Here I have collected electron affinity and ionisation energy for 9 films with (11-20) faces. All values were calculated with HSE06, using VASP. These calculations start from structures relaxed earlier with PBE.

\begin{tabular}{lrrrr}
\hline
crystal & crystal structure & film & electron affinity (eV) & ionisation energy (eV) \\
\hline
CdHgSeS(11-20) & R3m & 6.5 Å & 4.19 & 6.17 \\
Sn3Te2Se(11-20) & P-3m1 & 8.9 Å & 3.84 & 4.85 \\
Ga2InSbAs2(11-20) & P3m1 & 8.6 Å & 3.73 & 5.18 \\
ScAgS2(11-20) & R3m & 7.5 Å & 3.50 & 6.42 \\
Mg5Se2S3(11-20) & R3m & 4.1 Å & 2.98 & 6.88 \\
BeTe(11-20) & wurtzite & 8.0 Å & 2.86 & 6.08 \\
AlN(11-20) & wurtzite & 6.3 Å & 2.70 & 6.67 \\
NaCuCl2(11-20) & P3m1 & 6.1 Å & 2.23 & 6.08 \\
YAl3N4(11-20) & P3m1 & 8.2 Å & 2.06 & 5.20 \\
\hline
\end{tabular}

There is no clear link between electron affinity and ionisation energy in this set. The mean ionisation energy is 6.49 eV for the 3 crystals that contain sulfur and 5.68 eV for the rest.